Using LDA as implemented in VASP, we computed the density of states near the Fermi level, work function and net spin moment per atom of 10 films that contain manganese, and the table shows them side by side. The atomic positions and cell shapes were taken from PBEsol relaxations done beforehand.

```
crystal        crystal structure    film  DOS within 0.2 eV of the Fermi level (states/eV per atom)  work function (eV)  net moment per atom (μB)
MnGe(001)                  P2_13   7.0 Å                                                        0.8                 4.6                     0.947
MnSn2(101)                I4/mcm   6.2 Å                                                        0.8                 4.5                     0.732
MnSi(001)                  P2_13   9.0 Å                                                        0.7                 4.6                     0.710
BaMn2Sb2(101)             I4/mmm   8.4 Å                                                        0.8                 3.4                     0.781
Mn2FeSn(100)                Ama2   6.3 Å                                                        1.5                 4.8                     1.748
MnCdCoSi(110)               P4mm   3.9 Å                                                        1.2                 4.8                     0.875
MnPd(110)              CsCl type  17.4 Å                                                        0.6                 4.8                     2.178
CsMnP(100)                P4/nmm   9.5 Å                                                        0.8                 2.4                     0.637
CaMnSi(100)               P4/nmm   5.8 Å                                                        0.9                 3.3                     0.544
MnRh2Sn(110)             Heusler   4.4 Å                                                        0.8                 4.9                     1.089
```

A larger net spin moment per atom generally goes with a larger work function here, although individual crystals may not follow it. BaMn2Sb2(101) and MnSi(001) do not fit the pattern. The net spin moment per atom of BaMn2Sb2(101), 0.781 μB, is larger than that of MnSi(001), 0.710 μB, but its work function is smaller: 3.4 eV versus 4.6 eV. Comparing MnPd(110) with MnRh2Sn(110) gives one more exception. The larger net spin moment per atom belongs to MnPd(110), at 2.178 μB against 1.089 μB, but its work function of 4.8 eV is still smaller than the 4.9 eV of MnRh2Sn(110). Averaged over the 3 crystals that contain tin, the work function comes to 4.7 eV. For the others it is 4.0 eV. No other crystal in the table reaches the work function of MnRh2Sn(110), 4.9 eV, and none falls below that of CsMnP(100), 2.4 eV.